Band gap and mean nearest-neighbour distance in films that contain phosphorus

The following table gives band gap and mean nearest-neighbour distance for 12 films that contain phosphorus. Each value is a calculated one. The method is PBEsol, and the program is Quantum ESPRESSO.

| crystal | crystal structure | film | band gap (eV) | mean nearest-neighbour distance (Å) |
|---|---|---|---|---|
| Ca2SiGeB2P2(100) | – | 8 Å, Si at the surface | 0.00 | 2.1764 |
| CaGeBP(100) | – | 8 Å, Ge at the surface | 0.00 | 2.1861 |
| Ta3Mo3P2N4(10-10) | – | 7 Å, P at the surface | 0.00 | 2.1843 |
| BaMn2AsP(101) | – | 7 Å, As at the surface | 0.00 | 2.4528 |
| Ca2ZrGeB2P2(100) | – | 8 Å, Zr at the surface | 0.26 | 2.1787 |
| GaTlAsP(11-20) | P3m1 | 6.1 Å | 0.44 | 2.4440 |
| In2SbP(110) | – | 8 Å, Sb at the surface | 0.45 | 2.5702 |
| GaIn4P5(100) | Imm2 | 6.1 Å | 0.53 | 2.4573 |
| Al6SbAs3P2(10-10) | P31m | 18.1 Å | 1.38 | 2.4069 |
| BaSrPI(11-20) | R3m | 4.6 Å | 1.40 | 2.9621 |
| Al2AsP(11-20) | R3m | 3.9 Å | 2.02 | 2.3276 |
| Ga2PN(11-20) | R3m | 3.5 Å | 2.39 | 1.9605 |

In this set, the mean nearest-neighbour distance does not follow the band gap in any clear way.